Degree of spin polarisation near the Fermi level and maximum atomic spin moment computed for crystals of two elements

Table 1 gives calculated values of degree of spin polarisation near the Fermi level and maximum atomic spin moment for 13 crystals of two elements. The calculations used revPBE and were run in FLEUR MaX-R8.1. The geometries used here come from an earlier relaxation with PBEsol. The mean atomic mass requires no calculation beyond the formula of each crystal.

```
crystal,mean atomic mass (u),degree of spin polarisation (%),max. spin moment of an atom (μB)
FePt (CsCl type),125,80,3.03
NiPt (WC type),127,75,0.84
CoPd (WC type),83,73,1.98
Fe2Ni (antifluorite),57,73,2.78
Fe4P (Pm-3m),51,62,3.13
FeCo (Amm2),57,60,2.69
FeCu (R-3m),60,40,2.31
FePt (P4/mmm),125,37,2.93
FeNi (P4/mmm),57,33,2.60
AlNi3 (Cu3Au type),51,32,0.21
MnPt3 (Cu3Au type),160,26,3.77
CoRh (Cmcm),81,8,1.82
MnSe (NiAs type),67,3,3.67
```

Across the table, the maximum atomic spin moment is largest for MnPt3 and smallest for AlNi3. The two values are 3.77 μB and 0.21 μB. The table shows no clear relation between the mean atomic mass and the maximum atomic spin moment. The 4 crystals that contain nickel have a mean maximum atomic spin moment of 1.61 μB. The remaining crystals average 2.81 μB. A similar mean atomic mass does not imply a similar maximum atomic spin moment. FePt (CsCl type) and NiPt have mean atomic masses of 125 u and 127 u but maximum atomic spin moments of 3.03 μB and 0.84 μB.